Calculated defect formation energy and maximum gap near the Fermi level for germanium vacancies

The table lists defect formation energy and maximum gap near the Fermi level for 15 germanium vacancies, calculated with r2SCAN in GPAW 26.7.0.

```
crystal       crystal structure                                             defect  defect formation energy (eV)  max. gap near the Fermi level (eV)
Si2GeO6                      C2                       Ge vacancy, cell of 35 atoms                          13.1                                3.26
GeO2                   P4_12_12                       Ge vacancy, cell of 23 atoms                          11.8                                1.69
YTaGe2O8                  I-4m2         Ge vacancy (site 2 of 2), cell of 35 atoms                          10.4                                2.28
Si2GeN4                  P2_1/m                       Ge vacancy, cell of 27 atoms                           9.3                                2.50
Si3Ge3N8                    P-6                       Ge vacancy, cell of 27 atoms                           9.2                                1.96
Si5Ge7N16                    P1         Ge vacancy (site 6 of 7), cell of 27 atoms                           9.1                                3.20
Ge5SnN8                      Pm         Ge vacancy (site 4 of 5), cell of 27 atoms                           9.0                                0.44
Ge2SiN4                   I-42d                       Ge vacancy, cell of 27 atoms                           8.1                                1.54
HfSi2Ge2SnN8                 P1         Ge vacancy (site 1 of 2), cell of 27 atoms                           6.4                                0.94
SiGe4                      C2/m         Ge vacancy (site 4 of 4), cell of 29 atoms                           3.1                                0.23
Ge4Se7S                      C2        Ge vacancy (next to 4 Se), cell of 35 atoms                           2.7                                1.76
GeAsSe                        –  Ge vacancy (site 1 of 2), sheet, cell of 23 atoms                           2.6                                0.87
Ge4SnTe4S                   R3m         Ge vacancy (site 1 of 4), cell of 29 atoms                           0.5                                0.87
Ge7Te6Se                     R3         Ge vacancy (site 3 of 3), cell of 27 atoms                           0.4                                0.79
Ge2TeSe                    P3m1         Ge vacancy (site 4 of 6), cell of 35 atoms                           0.2                                0.62
```

At 3.26 eV, the maximum gap near the Fermi level of the Ge vacancy in Si2GeO6 is the largest maximum gap near the Fermi level in the table. At 0.23 eV, that of the Ge vacancy in SiGe4 is the smallest maximum gap near the Fermi level. Maximum gap near the Fermi level and defect formation energy tend to rise together. The trend does not hold for the Ge vacancy in Si5Ge7N16 and the Ge vacancy in GeO2. The Ge vacancy in Si5Ge7N16 has the larger maximum gap near the Fermi level, 3.20 eV against 1.69 eV, but its defect formation energy is lower, 9.1 eV against 11.8 eV. Another exception: the Ge vacancy in Ge4Se7S exceeds the Ge vacancy in Ge5SnN8 in maximum gap near the Fermi level (1.76 eV against 0.44 eV), while its defect formation energy of 2.7 eV is lower than the 9.0 eV of the Ge vacancy in Ge5SnN8. Mean maximum gap near the Fermi level: 2.41 eV for the 3 crystals that contain oxygen, 1.31 eV for the rest.

All defects are neutral. Their energies are for atoms exchanged with the pure elements.